The data set covers 9 single layers. For each crystal it gives ionisation energy, band gap and electron affinity, calculated with PBE0@PBE using GPAW 26.7.0. The structures used here come from an earlier relaxation with rev-vdW-DF2.

| crystal | ionisation energy (eV) | band gap (eV) | electron affinity (eV) |
|---|---|---|---|
| SiC | 5.85 | 4.0 | 1.8 |
| InBr | 5.85 | 3.9 | 1.9 |
| GeI2 | 6.64 | 3.6 | 3.1 |
| Si3H | 5.30 | 2.2 | 3.1 |
| MoS2 | 6.53 | 3.1 | 3.4 |
| SnPS3 | 6.49 | 3.0 | 3.5 |
| SnPbBr4 | 7.41 | 3.8 | 3.6 |
| Na2ReI6 | 7.35 | 3.2 | 4.1 |
| PtSnS4 | 7.09 | 2.7 | 4.3 |

The ionisation energy ranges from 5.30 eV for Si3H to 7.41 eV for SnPbBr4. Crystals with a larger electron affinity mostly have a higher ionisation energy as well. SnPS3 and GeI2 run against this tendency. The electron affinity of SnPS3 is larger, at 3.5 eV against 3.1 eV. Yet its ionisation energy is lower, at 6.49 eV against 6.64 eV. The tendency also fails for PtSnS4 and SnPbBr4. PtSnS4 has the larger electron affinity of the two, with 4.3 eV compared to 3.6 eV. Its ionisation energy of 7.09 eV is nevertheless lower than the 7.41 eV of SnPbBr4. For the 3 crystals that contain tin, the ionisation energy averages 7.00 eV. For all others it averages 6.25 eV.